## Calculated maximum atomic spin moment and degree of spin polarisation near the Fermi level for crystals of four elements

For 7 crystals of four elements, the maximum atomic spin moment and degree of spin polarisation near the Fermi level were calculated at the BLYP level in SIESTA. The results are tabulated below. Structural relaxation had been done separately, with r2SCAN.

```
crystal           max. spin moment of an atom (μB)  degree of spin polarisation (%)
Co5IrWMo (Amm2)                              0.597                                1
Ba2WMoO6 (Fm-3m)                             1.244                               11
MnPbPF (P4/nmm)                              2.356                                6
SrMnPF (P4/nmm)                              2.672                                5
Ti2FeRuO6 (Cm)                               3.584                               74
FeRuBi2O6 (Cm)                               3.739                               58
FeRuSb2O6 (Cm)                               3.844                               36
```

The highest degree of spin polarisation near the Fermi level in the table belonged to Ti2FeRuO6, at 74 %, and the lowest to Co5IrWMo, at 1 %. Crystals with a higher degree of spin polarisation near the Fermi level generally had a larger maximum atomic spin moment as well. Ba2WMoO6 and SrMnPF went against this trend. Ba2WMoO6 had the higher degree of spin polarisation near the Fermi level of the two (11 % against 5 %), yet its maximum atomic spin moment was smaller: 1.244 μB against 2.672 μB. A mean degree of spin polarisation near the Fermi level of 56 % was found for the 3 crystals that contain ruthenium, compared with 6 % for the remainder.